Using VASP 6.6.1 with PBEsol, formation energy and maximum atomic spin moment were calculated for 6 crystals that contain arsenic. The table gives the results.

| crystal | formation energy (eV/atom) | max. spin moment of an atom (μB) |
|---|---|---|
| KFe2BiAs (I4mm) | -0.09 | 1.9 |
| ThCo2As2 (P4/nmm) | -0.87 | 0.7 |
| CrFeAs2 (P-3m1) | -0.19 | 2.3 |
| CoNiAs2O6 (P4mm) | -0.76 | 0.6 |
| MnPbAsF (P4/nmm) | -0.90 | 3.3 |
| Ba2CoAgAs2 (Pmm2) | -0.61 | 1.1 |

Between MnPbAsF (-0.90 eV/atom) and KFe2BiAs (-0.09 eV/atom) lies the whole spread of formation energy in this table. Within this set, the maximum atomic spin moment cannot be read off from the formation energy. Averaged over the 3 crystals that contain cobalt, the formation energy is -0.75 eV/atom, against -0.39 eV/atom for the rest.